Let's start with the table. It holds the Debye temperature, Young's modulus, minimum optical phonon frequency and bulk modulus of 12 crystals of four elements, all computed with PET-MAD-S 1.6 in UPET.

| crystal | structure | elastic Debye temperature (K) | Young's modulus (GPa) | min. optical phonon at Γ (cm⁻¹) | bulk modulus (GPa) |
|---|---|---|---|---|---|
| Ta4InTe4Se4 | F-43m | 150 | 39 | 41.2 | 53.0 |
| Pb3TeSeS | P3m1 | 184 | 60 | 35.1 | 46.8 |
| CdSnPbSe3 | P3m1 | 193 | 56 | 46.0 | 54.2 |
| LiAl2AgSe4 | I-4 | 249 | 51 | 50.8 | 45.6 |
| BeAg2SnS4 | I-4 | 250 | 53 | 39.6 | 60.6 |
| ZnSiAsP | R3m | 375 | 99 | 78.7 | 71.9 |
| Hf2TiWO8 | C2/m | 450 | 212 | −235.6 | 222.1 |
| HfTiW2O8 | Cmmm | 501 | 265 | 91.7 | 246.3 |
| Ti2Mo2CN | Imm2 | 519 | 239 | 178.7 | 213.3 |
| Ta4VCN4 | Cm | 614 | 532 | 148.2 | 284.4 |
| AlB3As2P2 | R3m | 627 | 203 | 79.5 | 115.9 |
| Sc3Ga2InN6 | C2 | 663 | 299 | 120.9 | 213.8 |

If you scan the bulk modulus column, the top value belongs to Ta4VCN4 with 284.4 GPa and the bottom value to LiAl2AgSe4 with 45.6 GPa. Roughly speaking, the crystals that have the higher bulk modulus are also the ones with the higher Young's modulus, though there are exceptions. One pair that breaks the pattern is BeAg2SnS4 and Pb3TeSeS. The bulk modulus of BeAg2SnS4 is 60.6 GPa and that of Pb3TeSeS is 46.8 GPa, yet the Young's modulus of BeAg2SnS4, 53 GPa, is lower than the 60 GPa of Pb3TeSeS. Group the crystals into those that contain nitrogen, 3 of them, and the others. The mean bulk modulus is 237.2 GPa for the first group and 101.8 GPa for the second.

The negative numbers in the frequency column aren't really negative. They stand for imaginary frequencies, and an imaginary frequency tells you the structure is not stable as it is built here.